# Crystals with the zinc-blende structure: calculated elastic constant C11 and transverse speed of sound

The elastic constant C11 and transverse speed of sound of 8 crystals with the zinc-blende structure were calculated with AM05 in SIESTA, and the results are collected in the following table. The mean atomic mass is simply obtained from the formula of each crystal, not from the calculations.

| crystal | mean atomic mass (u) | C11 (GPa) | transverse speed of sound (km/s) |
|---|---|---|---|
| AgBr | 94 | 35 | 0.896 |
| BP | 21 | 333 | 7.325 |
| AlP | 29 | 126 | 4.450 |
| InP | 73 | 92 | 2.645 |
| InSb | 118 | 61 | 1.965 |
| GaP | 50 | 135 | 3.636 |
| CuBr | 72 | 57 | 1.455 |
| HgS | 116 | 85 | 1.599 |

As a rule, though not without exceptions, a higher elastic constant C11 goes together with a higher transverse speed of sound in this table. GaP and AlP go against this tendency. GaP has the higher elastic constant C11 (135 GPa against 126 GPa), yet its transverse speed of sound is lower: 3.636 km/s against 4.450 km/s. The series BP 333 GPa, AlP 126 GPa, GaP 135 GPa, InP 92 GPa replaces a single element by the next one down its group, yet the elastic constant C11 rises at some steps and falls at others.